The following table contains calculated values: the net spin moment per atom and density of states near the Fermi level of 9 crystals of two elements, obtained with AM05 in Quantum ESPRESSO. Structural relaxation was carried out beforehand, with PBE.

```json
[
  {"crystal": "MnB2", "structure": "P6/mmm", "net moment per atom (μB)": 0.60, "DOS within 0.2 eV of the Fermi level (states/eV per atom)": 0.349},
  {"crystal": "MnNi", "structure": "R-3m", "net moment per atom (μB)": 0.24, "DOS within 0.2 eV of the Fermi level (states/eV per atom)": 1.711},
  {"crystal": "Co3Cu", "structure": "R-3m", "net moment per atom (μB)": 1.25, "DOS within 0.2 eV of the Fermi level (states/eV per atom)": 1.008},
  {"crystal": "CrTe", "structure": "NiAs type", "net moment per atom (μB)": 0.00, "DOS within 0.2 eV of the Fermi level (states/eV per atom)": 1.217},
  {"crystal": "FeSb", "structure": "NiAs type", "net moment per atom (μB)": 0.64, "DOS within 0.2 eV of the Fermi level (states/eV per atom)": 1.012},
  {"crystal": "Co3Cu2", "structure": "P3m1", "net moment per atom (μB)": 1.00, "DOS within 0.2 eV of the Fermi level (states/eV per atom)": 0.841},
  {"crystal": "VSe2", "structure": "Pnnm", "net moment per atom (μB)": 0.33, "DOS within 0.2 eV of the Fermi level (states/eV per atom)": 0.512},
  {"crystal": "VO2", "structure": "P4_2/mnm", "net moment per atom (μB)": 0.32, "DOS within 0.2 eV of the Fermi level (states/eV per atom)": 0.547},
  {"crystal": "MoO2", "structure": "P4_2/mnm", "net moment per atom (μB)": 0.63, "DOS within 0.2 eV of the Fermi level (states/eV per atom)": 0.531}
]
```

No clear connection between the density of states near the Fermi level and the net spin moment per atom can be seen among these crystals. The density of states near the Fermi level is highest for MnNi, at 1.711 states/eV per atom, and lowest for MnB2, at 0.349 states/eV per atom. Co3Cu and FeSb have nearly the same density of states near the Fermi level (1.008 states/eV per atom and 1.012 states/eV per atom) but clearly different net spin moments per atom: 1.25 μB and 0.64 μB.